Crystals of space group P-4m2, calculated mean nearest-neighbour distance and maximum atomic spin moment

Listed below are 10 crystals of space group P-4m2 together with their mean nearest-neighbour distance and maximum atomic spin moment. All values were calculated with rev-vdW-DF2 using VASP 6.6.1.

```
crystal,mean nearest-neighbour distance (Å),max. spin moment of an atom (μB)
TaVO4,1.9924,1.83
FeNiSe2,2.3419,1.34
CrFeSe2,2.3853,1.64
Fe3CoTe4,2.5281,1.98
CrTl2Fe3Se4,2.5513,1.54
CrTl2Ni3Se4,2.5671,2.65
MnFeTe2,2.5728,2.22
CrCuTe2,2.6344,3.01
ZnFeTe2,2.6598,2.69
Zn3CrTl2Se4,2.7217,3.62
```

When the crystals are compared by maximum atomic spin moment, those with the larger values are mostly found to have a larger mean nearest-neighbour distance too. This does not hold for every pair. TaVO4 has a larger maximum atomic spin moment than CrTl2Fe3Se4 (1.83 μB against 1.54 μB), but a smaller mean nearest-neighbour distance (1.9924 Å against 2.5513 Å).

A mean maximum atomic spin moment of 1.90 μB is found for the 6 crystals that contain iron, compared with 2.78 μB for the rest. The largest maximum atomic spin moment in the table is found for Zn3CrTl2Se4 (3.62 μB), the smallest for FeNiSe2 (1.34 μB).